## Results for crystals of space group Imm2: volume per atom, band gap and density

For 8 crystals of space group Imm2 I calculated the volume per atom, band gap and density with GFN1-xTB, using tblite 0.8.0, and the following table sets out the results. The mean atomic mass is taken from the formula, so it is not a calculated result like the rest of the table.

| crystal | volume per atom (Å³) | band gap (eV) | mean atomic mass (u) | density (g/cm³) |
|---|---|---|---|---|
| Si4Ge3SnC2 | 18.00 | 0.0 | 47.3 | 4.4 |
| TaNbMo2S8 | 17.18 | 0.0 | 60.2 | 5.8 |
| Si4Ge4SnC | 20.82 | 0.0 | 53.4 | 4.3 |
| NbWMo2S8 | 17.14 | 0.0 | 60.4 | 5.9 |
| GeC3 | 8.79 | 0.8 | 27.2 | 5.1 |
| TiSi4C5 | 11.31 | 0.9 | 22.0 | 3.2 |
| ZrSi4C5 | 12.16 | 1.1 | 26.4 | 3.6 |
| HfSi4C5 | 12.16 | 1.2 | 35.1 | 4.8 |

As a rough rule, the larger the band gap, the lower the mean atomic mass, with some exceptions. Not every pair fits. For HfSi4C5 and TiSi4C5 the band gap is 1.2 eV and 0.9 eV, the mean atomic mass 35.1 u and 22.0 u, so HfSi4C5 has the higher mean atomic mass in spite of its larger band gap. The band gap grows steadily along TiSi4C5 0.9 eV, ZrSi4C5 1.1 eV, HfSi4C5 1.2 eV, as the changing element moves down its group.